### Effective hole mass and effective electron mass for a set of crystals that contain oxygen

Calculations with mBJ, performed in VASP 6.6.1, yield the effective hole mass and effective electron mass of the 11 crystals that contain oxygen listed below. Before these calculations, the structures were relaxed with r2SCAN. The column of mean atomic masses does not derive from the calculations. It follows from the composition given by the formula.

<table>
<tr><th>crystal</th><th>hole mass (mₑ)</th><th>mean atomic mass (u)</th><th>electron mass (mₑ)</th></tr>
<tr><td>MgNi2O4 (I4_1/a)</td><td>1.9</td><td>29.38</td><td>2.18</td></tr>
<tr><td>TiO2 (I4_1/amd)</td><td>1.9</td><td>26.62</td><td>0.86</td></tr>
<tr><td>NbBiO4 (Cmmm)</td><td>0.4</td><td>60.98</td><td>0.72</td></tr>
<tr><td>Ca3HfSnO7 (I4mm)</td><td>1.7</td><td>44.12</td><td>0.58</td></tr>
<tr><td>Ag2SO4 (Fddd)</td><td>1.9</td><td>44.54</td><td>0.57</td></tr>
<tr><td>MgCdSiGeO6 (R3)</td><td>2.2</td><td>33.34</td><td>0.40</td></tr>
<tr><td>SiPb2O4 (I4/mmm)</td><td>0.9</td><td>72.35</td><td>0.37</td></tr>
<tr><td>MgZn6CdO8 (Cm)</td><td>1.2</td><td>41.06</td><td>0.34</td></tr>
<tr><td>Cd2SiGeO6 (P2_1/c)</td><td>1.7</td><td>42.15</td><td>0.33</td></tr>
<tr><td>MgZn3Cd4O8 (P1)</td><td>1.0</td><td>49.88</td><td>0.31</td></tr>
<tr><td>Zn3CdO4 (Pm)</td><td>1.0</td><td>46.57</td><td>0.31</td></tr>
</table>

The mean atomic mass and the effective hole mass tend to move in opposite directions across the table. An exception is Ag2SO4 compared with MgZn6CdO8. Although Ag2SO4 has the higher mean atomic mass, 44.54 u against 41.06 u, its effective hole mass of 1.9 mₑ is larger than the 1.2 mₑ of MgZn6CdO8. A further exception is MgCdSiGeO6, whose mean atomic mass of 33.34 u is higher than the 26.62 u of TiO2, while its effective hole mass of 2.2 mₑ is larger than that of TiO2 (1.9 mₑ). The effective hole mass ranges from 0.4 mₑ for NbBiO4 to 2.2 mₑ for MgCdSiGeO6.